# Computed ionisation energy and band gap across single layers that contain iodine

Below are 8 single layers that contain iodine with their ionisation energy and band gap. Each value was computed in GPAW at the HSE06@PBE level. Before these calculations, the geometries were relaxed with PBEsol.

```
crystal	ionisation energy (eV)	band gap (eV)
MgCdICl3	7.5	4.4
MgCdI4	6.8	3.2
PbI2	6.7	3.2
MgCdI3Cl	6.7	3.1
AsI3	6.5	2.9
GeI2	6.1	2.8
SnI2	6.1	2.6
ZnSnI6	6.7	1.7
```

In most cases, where the ionisation energy is higher, the band gap is larger. ZnSnI6 goes against this. Its ionisation energy is higher than that of AsI3 (6.7 eV against 6.5 eV). Yet its band gap is smaller (1.7 eV against 2.9 eV). Group 1: the 3 crystals that contain cadmium, mean ionisation energy 7.0 eV. Group 2: all others, mean ionisation energy 6.4 eV.